For 10 films with (010) faces, the ionisation energy, minimum direct gap, electron affinity and surface energy below were calculated with LDA in GPAW.

| crystal | crystal structure | film | ionisation energy (eV) | minimum direct gap (eV) | electron affinity (eV) | surface energy (J/m²) |
|---|---|---|---|---|---|---|
| AlInCu2O4(010) | C2/m | 4.5 Å | 4.98 | 0.530 | 4.5 | 1.3 |
| Si4Ge3C(010) | Cm | 3.7 Å | 5.22 | 0.896 | 4.5 | 0.9 |
| SrLiSb(010) | Pnma | 9.5 Å | 3.27 | 1.014 | 2.3 | 0.8 |
| NbAlO4(010) | Cmmm | 12.9 Å | 7.34 | 1.532 | 5.8 | 0.6 |
| HfSnS3(010) | Pnma | 7.4 Å | 6.08 | 1.588 | 4.6 | 0.7 |
| GaAlAs2(010) | Cm | 7.9 Å | 5.57 | 1.648 | 4.0 | 0.8 |
| AlIn2As2P(010) | Cm | 4.1 Å | 5.55 | 1.747 | 3.9 | 0.6 |
| La2S3(010) | Pnma | 6.1 Å | 5.18 | 1.765 | 3.5 | 1.0 |
| ScInN2(010) | Pmmn | 6.8 Å | 4.43 | 1.905 | 3.0 | 1.2 |
| KNO3(010) | Pnma | 10.6 Å | 6.37 | 2.403 | 4.0 | 0.4 |

Of these, AlInCu2O4(010) has the highest surface energy (1.3 J/m²) and KNO3(010) the lowest surface energy (0.4 J/m²). Crystals with a higher surface energy mostly have a lower ionisation energy. The tendency does not hold for La2S3(010) against SrLiSb(010). With a surface energy of 1.0 J/m² against 0.8 J/m², La2S3(010) still has an ionisation energy of 5.18 eV, which is higher than the 3.27 eV of SrLiSb(010). For the 3 crystals that contain indium, the mean surface energy is 1.0 J/m². For the rest it is 0.7 J/m².